**Point defects in crystals that contain palladium: defect formation energy and maximum shift of a host atom**

For this comparison I took 10 point defects in crystals that contain palladium and calculated their defect formation energy and maximum shift of a host atom with r2SCAN, using the unnamed code.

| crystal | crystal structure | defect | defect formation energy (eV) | max. shift of a host atom (Å) |
|---|---|---|---|---|
| Pd | fcc | Pd interstitial, cell of 28 atoms | 6.055 | 0.373 |
| Mg2Pd3Si | R-3m | Si vacancy, cell of 23 atoms | 2.432 | 0.057 |
| CaNbPd6 | P4/mmm | Pd vacancy (next to 2 Ca, 2 Nb and 8 Pd), cell of 31 atoms | 1.866 | 0.144 |
| ZrPdAs | P-62m | As-on-Pd antisite, cell of 27 atoms | 1.476 | 0.361 |
| LuInPd | P-62m | Pd vacancy (next to 6 In and 3 Lu), cell of 26 atoms | 1.453 | 0.313 |
| HfPdBi | I4mm | Bi-on-Hf antisite, cell of 27 atoms | 1.129 | 0.291 |
| Pd2Si | Pnma | Pd-on-Si antisite, cell of 24 atoms | 0.335 | 0.644 |
| CoNi9Pd2 | P4/mmm | Pd-on-Ni antisite (site 2 of 4), cell of 48 atoms | 0.188 | 0.065 |
| LaScPd6 | P4/mmm | Sc-on-La antisite, cell of 32 atoms | −0.102 | 0.103 |
| NiPdSi2 | Pmn2_1 | Pd-on-Ni antisite, cell of 32 atoms | −0.213 | 0.137 |

I looked for a link between the defect formation energy and the maximum shift of a host atom in these crystals and did not find a clear one. The maximum shifts of a host atom range from 0.057 Å for the Si vacancy in Mg2Pd3Si up to 0.644 Å for the Pd-on-Si antisite in Pd2Si. The defects are neutral, and their energies are for atoms exchanged with the pure elements.